Tellurium-doped crystals: distance to the site's neighbours, change in volume per atom and density of states near the Fermi level

What follows is a table of 9 tellurium-doped crystals. The distance to the site's neighbours, change in volume per atom and density of states near the Fermi level in it were calculated at the r2SCAN level with the unnamed code.

| crystal | crystal structure | defect | mean distance to neighbours (Å) | change in volume (%) | DOS within 0.4 eV of the Fermi level (states/eV per atom) |
|---|---|---|---|---|---|
| CaCdBiF | P4/nmm | Te-doped, cell of 32 atoms | 3.301 | 0.825 | 0.11 |
| In3Sb2P | P3m1 | Te-doped, cell of 24 atoms | 2.926 | 1.471 | 0.12 |
| ScS | rock salt | Te-doped, cell of 32 atoms | 2.824 | 2.857 | 0.54 |
| In8As5N3 | I-4m2 | Te-doped, cell of 32 atoms | 2.784 | 1.854 | 0.09 |
| TaNbP2 | Cm | Te-doped, cell of 36 atoms | 2.673 | 1.834 | 0.24 |
| Cu2GeS3 | Imm2 | Te-doped, cell of 30 atoms | 2.582 | 2.722 | 0.09 |
| CuAsS | Pnma | Te-doped, cell of 24 atoms | 2.549 | 3.258 | 0.09 |
| CaCuO2 | P4/mmm | Te-doped, cell of 32 atoms | 2.004 | 3.936 | 0.13 |
| Li2NbOsO6 | R-3 | Te-doped, cell of 40 atoms | 1.922 | 0.411 | 0.11 |

In this table I can't see any clear relation between density of states near the Fermi level and distance to the site's neighbours.